## Calculated density of states near the Fermi level and work function for a set of single layers

For 8 single layers, density of states near the Fermi level and work function were calculated with LDA in VASP 6.6.1 and are tabulated below. Geometries come from an earlier relaxation with PBE+D3(BJ).

| crystal | DOS within 0.2 eV of the Fermi level (states/eV per atom) | work function (eV) |
|---|---|---|
| ZrTe2 | 0.34 | 5.13 |
| In2Te3 | 0.42 | 5.52 |
| NbWSe4 | 0.61 | 5.62 |
| NbWTe4 | 0.69 | 5.18 |
| NbWS4 | 0.47 | 6.13 |
| HfTeS | 0.25 | 5.17 |
| AgF2 | 0.83 | 7.54 |
| YCl | 1.55 | 5.03 |

The work function ranges from 5.03 eV for YCl to 7.54 eV for AgF2. Sorting by work function reveals no consistent pattern in the density of states near the Fermi level. The work function barely separates ZrTe2 (5.13 eV) from YCl (5.03 eV), whereas the density of states near the Fermi level does: 0.34 states/eV per atom against 1.55 states/eV per atom. The 4 crystals that contain tellurium have a mean work function of 5.25 eV, against 6.08 eV for the rest.